The table lists the energy above the bulk, density of states near the Fermi level and layer spacing of 6 sheets that contain hafnium, calculated with PBE+D3(BJ) in VASP 6.6.1.

| crystal | form | energy above the bulk (J/m²) | DOS within 0.2 eV of the Fermi level (states/eV per atom) | layer spacing (Å) |
|---|---|---|---|---|
| HfTaSn2S8 | 2 layers | 0.4 | 0.15 | 5.7807 |
| ZrHfAs2Br2 | 2 layers | 0.5 | 0.24 | 6.2769 |
| Hf4Te4SeS3 | 2 layers | 0.5 | 0.18 | 6.3164 |
| HfSnTe2S2 | 2 layers | 0.4 | 0.25 | 6.4062 |
| HfTe2 | 5 layers | 0.6 | 0.29 | 6.5989 |
| HfPbPN | 2 layers | 0.7 | 0.37 | 7.2889 |

The highest density of states near the Fermi level in the table is found for HfPbPN (0.37 states/eV per atom), the lowest for HfTaSn2S8 (0.15 states/eV per atom). A higher density of states near the Fermi level mostly goes with a larger layer spacing. One departure from this is found for ZrHfAs2Br2 compared with Hf4Te4SeS3. The density of states near the Fermi level is higher for ZrHfAs2Br2 (0.24 states/eV per atom against 0.18 states/eV per atom), but the layer spacing is smaller (6.2769 Å against 6.3164 Å).